### Crystals that contain oxygen: effective electron mass and minimum direct gap

Values for effective electron mass and minimum direct gap of 9 crystals that contain oxygen come from RPBE calculations run in SIESTA. Geometries come from an earlier relaxation with PBE. The mean atomic mass column is taken from the formula, not calculated.

```
crystal     structure  electron mass (mₑ)  mean atomic mass (u)  minimum direct gap (eV)
ZrHfPb2O6         R3m               0.368                  78.0                     3.14
LaYSc2O6       P4/mmm               0.663                  41.4                     2.63
ScNbGe2O6        Amm2               1.133                  37.9                     2.90
ScPb2BiO6        Imm2               0.646                  76.4                     1.42
Ba3HfTi2O9       P4mm               0.684                  55.3                     2.06
Li2ZrO3          C2/c               0.772                  25.5                     3.89
HfWO5          Pmn2_1               0.760                  63.2                     0.91
NaLiNb2O6          R3               1.440                  31.2                     3.20
AlIn3O6            R3               0.197                  46.7                     1.73
```

- Where the mean atomic mass is higher, the effective electron mass is mostly smaller.
- An exception: ScPb2BiO6 has a higher mean atomic mass than AlIn3O6 (76.4 u, 46.7 u), and still its effective electron mass is larger (0.646 mₑ, 0.197 mₑ).
- The effective electron mass ranges from 0.197 mₑ for AlIn3O6 to 1.440 mₑ for NaLiNb2O6.